## Density of states near the Fermi level, volume per atom and formation energy computed for a set of crystals that contain vanadium

Below are the density of states near the Fermi level, volume per atom and formation energy of 13 crystals that contain vanadium. They were calculated with VASP, using optB88-vdW.

| crystal | structure | DOS within 0.2 eV of the Fermi level (states/eV per atom) | volume per atom (Å³) | formation energy (eV/atom) |
|---|---|---|---|---|
| VRu | CsCl type | 1.672 | 13.524 | −0.215 |
| V7Mn | I4/mmm | 1.416 | 12.813 | −0.092 |
| VFe | CsCl type | 1.379 | 11.776 | −0.167 |
| V7Cu | I4/mmm | 1.273 | 13.123 | 0.043 |
| V7Co | I4/mmm | 0.926 | 12.756 | −0.102 |
| TaVW2 | Pmmm | 0.914 | 15.891 | −0.062 |
| ZrV2C | Cmcm | 0.801 | 12.878 | −0.358 |
| V3Mo5 | Im-3m | 0.553 | 14.771 | −0.116 |
| NbV2C | Cmcm | 0.527 | 11.995 | −0.383 |
| VMoN2 | P-6m2 | 0.501 | 9.446 | −0.962 |
| VMoN | I4_1md | 0.490 | 11.267 | −0.719 |
| TiVSi4 | F222 | 0.345 | 13.613 | −0.376 |
| V2W2CN3 | Pmm2 | 0.310 | 9.674 | −0.645 |

As a tendency, the volume per atom was larger for crystals with a higher formation energy. One exception was V7Co: its formation energy was higher than that of TiVSi4 (−0.102 eV/atom against −0.376 eV/atom), yet its volume per atom was smaller (12.756 Å³ against 13.613 Å³).